### The density, formation energy, volume per atom and maximum atomic spin moment of crystals of space group Pm, calculated

Calculated values of density, formation energy, volume per atom and maximum atomic spin moment follow for 11 crystals of space group Pm. Method: PBEsol. Program: VASP.

<table>
<tr><th>crystal</th><th>density (g/cm³)</th><th>formation energy (eV/atom)</th><th>volume per atom (Å³)</th><th>max. spin moment of an atom (μB)</th></tr>
<tr><td>Fe5CoNi2B8</td><td>7.321</td><td>-0.43</td><td>7.7</td><td>1.0</td></tr>
<tr><td>MnFe2NiB4</td><td>7.140</td><td>-0.45</td><td>7.8</td><td>1.5</td></tr>
<tr><td>Fe2CoPtB4</td><td>10.154</td><td>-0.31</td><td>8.4</td><td>1.1</td></tr>
<tr><td>Al2Co3Ni2Cu3</td><td>7.850</td><td>0.06</td><td>11.4</td><td>1.6</td></tr>
<tr><td>Al2CoCu7</td><td>7.774</td><td>0.00</td><td>11.9</td><td>0.9</td></tr>
<tr><td>Fe9CoPdPt</td><td>9.967</td><td>0.02</td><td>12.0</td><td>2.7</td></tr>
<tr><td>CoNi2PdPt</td><td>12.776</td><td>0.03</td><td>12.4</td><td>1.8</td></tr>
<tr><td>FeCo2NiPd4</td><td>10.654</td><td>0.04</td><td>12.8</td><td>2.9</td></tr>
<tr><td>Fe2Sb2PS</td><td>7.220</td><td>-0.35</td><td>16.0</td><td>0.7</td></tr>
<tr><td>ZrHfV2O8</td><td>3.986</td><td>-2.87</td><td>17.3</td><td>1.0</td></tr>
<tr><td>CrMoBiSb3</td><td>8.656</td><td>0.22</td><td>23.1</td><td>2.6</td></tr>
</table>

On the whole, the maximum atomic spin moment is larger where the density is higher. Al2CoCu7 and MnFe2NiB4 are an exception. The density of Al2CoCu7, 7.774 g/cm³, exceeds that of MnFe2NiB4, 7.140 g/cm³, yet the maximum atomic spin moment of Al2CoCu7 is smaller: 0.9 μB against 1.5 μB.